### Bulk modulus, maximum zone-centre phonon frequency without LO shift and volume per atom of crystals that contain tin

9 crystals that contain tin listed. Their bulk modulus, maximum zone-centre phonon frequency without LO shift and volume per atom were calculated with PBE, run in GPAW 26.7.0. Mean atomic mass here is a formula value, not an output of the runs.

<table>
<tr><th>crystal</th><th>bulk modulus (GPa)</th><th>max. phonon at Γ, no LO shift (cm⁻¹)</th><th>mean atomic mass (u)</th><th>volume per atom (Å³)</th></tr>
<tr><td>Cs4SnS4 (P-43m)</td><td>11.0</td><td>308</td><td>86.5</td><td>40.1</td></tr>
<tr><td>GeSn2Te2Se (P-3m1)</td><td>46.2</td><td>150</td><td>107.4</td><td>29.0</td></tr>
<tr><td>SiGeSn2 (Pmm2)</td><td>49.9</td><td>330</td><td>84.5</td><td>28.8</td></tr>
<tr><td>SiSn (Pmma)</td><td>54.3</td><td>387</td><td>73.4</td><td>27.6</td></tr>
<tr><td>Si2Ge3Sn (Imm2)</td><td>63.6</td><td>388</td><td>65.5</td><td>24.4</td></tr>
<tr><td>Si3Sn (P-4m2)</td><td>70.3</td><td>443</td><td>50.7</td><td>23.9</td></tr>
<tr><td>Ba2SnPbO6 (Fm-3m)</td><td>116.8</td><td>665</td><td>69.7</td><td>15.4</td></tr>
<tr><td>SrSn2PbO6 (Fm-3m)</td><td>146.5</td><td>769</td><td>62.8</td><td>13.9</td></tr>
<tr><td>SnO2 (fluorite)</td><td>191.3</td><td>508</td><td>50.2</td><td>11.2</td></tr>
</table>

- Bulk modulus and maximum zone-centre phonon frequency without LO shift tend to rise together here. There are exceptions.
- Compare GeSn2Te2Se and Cs4SnS4. GeSn2Te2Se has the higher bulk modulus, 46.2 GPa against 11.0 GPa. But its maximum zone-centre phonon frequency without LO shift is lower, 150 cm⁻¹ against 308 cm⁻¹.
- For maximum zone-centre phonon frequency without LO shift, SrSn2PbO6 is at the top with 769 cm⁻¹ and GeSn2Te2Se at the bottom with 150 cm⁻¹.